Table of distance to the site's neighbours, change in volume per atom and maximum gap near the Fermi level for arsenic-doped crystals

This entry collects distance to the site's neighbours, change in volume per atom and maximum gap near the Fermi level for 12 arsenic-doped crystals. The values come from r2SCAN calculations carried out in the unnamed plane-wave code.

```
crystal    crystal structure                      defect  mean distance to neighbours (Å)  change in volume (%)  max. gap near the Fermi level (eV)
Cd3TeSe2                P3m1  As-doped, cell of 54 atoms                           2.5738                 -0.15                               0.677
GaAlSb2                I-42d  As-doped, cell of 32 atoms                           2.5162                 -1.47                               0.944
MgCu2SiS4             Pmn2_1  As-doped, cell of 32 atoms                           2.3745                  1.14                               1.957
MgS                rock salt  As-doped, cell of 32 atoms                           2.6559                  1.30                               2.791
Si7Ge                   Pmm2  As-doped, cell of 32 atoms                           2.4260                 -0.35                               0.584
SiGe                wurtzite  As-doped, cell of 36 atoms                           2.4365                 -0.06                               0.324
InGaZnO4                 R3m  As-doped, cell of 28 atoms                           2.2470                  0.87                               1.520
Si7Ge3                    Cm  As-doped, cell of 30 atoms                           2.4383                  0.10                               0.765
Cd3SeS2                 Imm2  As-doped, cell of 30 atoms                           2.5888                  0.69                               1.043
Pb3TeS2                P-3m1  As-doped, cell of 24 atoms                           3.0294                 -2.57                               0.497
InP              zinc blende  As-doped, cell of 32 atoms                           2.6223                  0.62                               0.964
PbSbS2Br                C2/m  As-doped, cell of 30 atoms                           2.8413                  0.33                               0.966
```

Where the maximum gap near the Fermi level is larger, the change in volume per atom is usually larger too, although the relation is not strict. As-doped GaAlSb2 and As-doped SiGe run against this trend. The maximum gap near the Fermi level of As-doped GaAlSb2 is larger (0.944 eV versus 0.324 eV), while its change in volume per atom is smaller (-1.47 % versus -0.06 %).